The ionisation energy and minimum direct gap of films that contain sulfur

Calculations with HSE03 in VASP yield the ionisation energy and minimum direct gap for 7 films that contain sulfur. These values make up the table. A separate relaxation with r2SCAN supplied the crystal structures.

<table>
<tr><th>crystal</th><th>crystal structure</th><th>film</th><th>ionisation energy (eV)</th><th>minimum direct gap (eV)</th></tr>
<tr><td>Na2S(111)</td><td>antifluorite</td><td>3.8 Å</td><td>4.5</td><td>2.950</td></tr>
<tr><td>SnPb4TeS4(11-20)</td><td>R3m</td><td>4.2 Å</td><td>4.8</td><td>1.772</td></tr>
<tr><td>SnPb4Te3S2(11-20)</td><td>R-3m</td><td>4.4 Å</td><td>5.0</td><td>1.678</td></tr>
<tr><td>Cd2HgTeS2(11-20)</td><td>P3m1</td><td>6.4 Å</td><td>5.8</td><td>1.952</td></tr>
<tr><td>CuInS2(110)</td><td>I-42d</td><td>3.9 Å</td><td>5.9</td><td>2.250</td></tr>
<tr><td>CdHgSeS(11-20)</td><td>R3m</td><td>4.2 Å</td><td>6.1</td><td>2.200</td></tr>
<tr><td>ZrSnS4(110)</td><td>Imma</td><td>10.3 Å</td><td>6.7</td><td>1.766</td></tr>
</table>

In these data, the ionisation energy and the minimum direct gap appear unrelated.